## Work function and surface energy for a set of films with (010) faces that contain phosphorus

I calculated work function and surface energy for 8 films with (010) faces that contain phosphorus with PBE, using SIESTA 5.4.2. The results are collected in the table below.

| crystal | crystal structure | film | work function (eV) | surface energy (J/m²) |
|---|---|---|---|---|
| Ta2AsP(010) | Imm2 | 8.6 Å | 4.436 | 2.663 |
| CoWP(010) | Pnma | 3.8 Å | 4.383 | 2.417 |
| TaNbP2(010) | Cm | 8.4 Å | 4.452 | 2.796 |
| Sr4In2PN(010) | Amm2 | 5.9 Å | 2.132 | 0.787 |
| TaNbAsP(010) | Imm2 | 5.1 Å | 4.261 | 2.576 |
| TaVP2(010) | Imm2 | 4.9 Å | 4.489 | 2.802 |
| MnNiP(010) | Pnma | 6.9 Å | 4.418 | 1.767 |
| NbVP2(010) | Imm2 | 8.2 Å | 4.428 | 2.696 |

The largest value of surface energy in this set, 2.802 J/m², is that of TaVP2(010). The smallest, 0.787 J/m², is that of Sr4In2PN(010). As a rule, the surface energy is higher where the work function is larger, though not in every case. An exception is MnNiP(010): its work function (4.418 eV) is larger than that of TaNbAsP(010) (4.261 eV), yet its surface energy (1.767 J/m²) is lower than that of TaNbAsP(010) (2.576 J/m²). TaVP2(010) and MnNiP(010) have nearly the same work function (4.489 eV and 4.418 eV), but clearly different surface energies: 2.802 J/m² and 1.767 J/m². I separated the 4 crystals that contain tantalum from the rest. Their mean surface energy is 2.709 J/m², that of the rest 1.917 J/m².